# Computed density and net spin moment per atom, crystals that contain zinc

The table gives density and net spin moment per atom for 7 crystals that contain zinc, calculated with PBEsol in Quantum ESPRESSO. The mean atomic mass comes from the formula, not from the calculations.

```
crystal     structure  density (g/cm³)  mean atomic mass (u)  net moment per atom (μB)
NbZn2Fe        P4/mmm            8.372                    70                      0.63
ZnNi3      Cu3Au type            9.206                    60                      0.32
Zn5CoO6          P3m1            5.699                    40                      0.25
MnZnO2          P-6m2            5.325                    38                      1.23
Zn2Co3O8       P6_3mc            5.740                    34                      0.23
Mn3ZnO7           R-3            4.882                    31                      0.82
Mg2ZnCoF8         P-1            3.998                    27                      0.25
```

Of the crystals listed, MnZnO2 has the largest net spin moment per atom (1.23 μB). The smallest belongs to Zn2Co3O8 (0.23 μB). The mean atomic mass and the net spin moment per atom show no obvious connection here. The 3 crystals that contain cobalt have a mean net spin moment per atom of 0.24 μB. The others average 0.75 μB.